We run VASP 6.6.1 with PBEsol on 9 crystals that contain gallium and report their calculated Poisson's ratio and electronic permittivity in the table.

```json
[
  {"crystal": "GaInS2 (Pmn2_1)", "Poisson's ratio": 0.2121, "electronic relative permittivity": 9.96},
  {"crystal": "YGaO3 (R3c)", "Poisson's ratio": 0.2965, "electronic relative permittivity": 4.52},
  {"crystal": "LiGaS2 (I-42d)", "Poisson's ratio": 0.3027, "electronic relative permittivity": 5.02},
  {"crystal": "ScAl2GaN4 (P-42m)", "Poisson's ratio": 0.3133, "electronic relative permittivity": 5.70},
  {"crystal": "ScGaO3 (C2/m)", "Poisson's ratio": 0.3137, "electronic relative permittivity": 4.18},
  {"crystal": "ScGa2InO6 (R3)", "Poisson's ratio": 0.3178, "electronic relative permittivity": 4.68},
  {"crystal": "Sc2GaInO6 (R3)", "Poisson's ratio": 0.3181, "electronic relative permittivity": 4.73},
  {"crystal": "Ga3InCd2O8 (R-3m)", "Poisson's ratio": 0.3488, "electronic relative permittivity": 4.79},
  {"crystal": "GaInB2N4 (P2/m)", "Poisson's ratio": 0.3759, "electronic relative permittivity": 5.44}
]
```

Of all entries, GaInB2N4 has the highest Poisson's ratio, at 0.3759, and GaInS2 has the lowest, at 0.2121. The electronic permittivity does not follow the Poisson's ratio in any clear way here.